I computed mean nearest-neighbour distance and band gap for 10 sheets that contain phosphorus with PBE, using Quantum ESPRESSO. The results are in the table.

```
crystal       mean nearest-neighbour distance (Å)  band gap (eV)
V2SbPSe6                                    2.426          0.000
Mn2SbPSe6                                   2.439          0.000
TaInPCl                                     2.533          0.000
TaInPBr                                     2.573          0.000
TaInPI                                      2.626          0.000
TaNbIn2P4Br4                                2.545          0.441
SiPS3                                       2.133          1.468
SnPS3                                       2.225          1.579
ZnAl2P2I2                                   2.424          1.764
ZnAlGaP2I2                                  2.410          1.821
```

Mean band gap: 0.110 eV for the 4 crystals that contain indium, 1.105 eV for the rest. A larger band gap tends to go with a smaller mean nearest-neighbour distance, though not in every case. Compare TaNbIn2P4Br4 and V2SbPSe6. The band gap of TaNbIn2P4Br4 is larger (0.441 eV against 0.000 eV), but its mean nearest-neighbour distance, 2.545 Å, is larger than that of V2SbPSe6, 2.426 Å. A further case is ZnAl2P2I2 and SiPS3. ZnAl2P2I2 has a larger band gap than SiPS3 (1.764 eV vs. 1.468 eV), while its mean nearest-neighbour distance is larger (2.424 Å vs. 2.133 Å).